# Results for point defects in crystals that contain selenium: change in volume per atom and distance to the site's neighbours

Calculated values of change in volume per atom and distance to the site's neighbours are reported here for 7 point defects in crystals that contain selenium. All calculations used SCAN+rVV10 as implemented in VASP.

| crystal | crystal structure | defect | change in volume (%) | mean distance to neighbours (Å) |
|---|---|---|---|---|
| MoSe2 | P6_3/mmc | 25% La | 8.64 | 2.92 |
| TaSe2 | R3m | Bi-doped, cell of 24 atoms | 0.78 | 2.93 |
| Bi4Se3 | R-3m | Cl-doped, cell of 28 atoms | 0.49 | 2.96 |
| Ta2Se | P4/nmm | Cl-doped, cell of 24 atoms | 0.21 | 2.73 |
| PtSe2 | CdI2 type | Au-doped, cell of 27 atoms | −2.29 | 2.59 |
| HfSe2 | CdI2 type | 25% Ga | −2.71 | 2.62 |
| InSe | P-6m2 | 25% Re | −9.41 | 2.41 |

Change in volume per atom and distance to the site's neighbours tend to move together here. Crystals with a larger change in volume per atom mostly show a larger distance to the site's neighbours. Compared with Cl-doped Bi4Se3, MoSe2 with 25% La has a larger change in volume per atom (8.64 % against 0.49 %) but a smaller distance to the site's neighbours (2.92 Å against 2.96 Å), contrary to the tendency. Of all entries, MoSe2 with 25% La shows the largest change in volume per atom (8.64 %) and InSe with 25% Re the smallest (−9.41 %).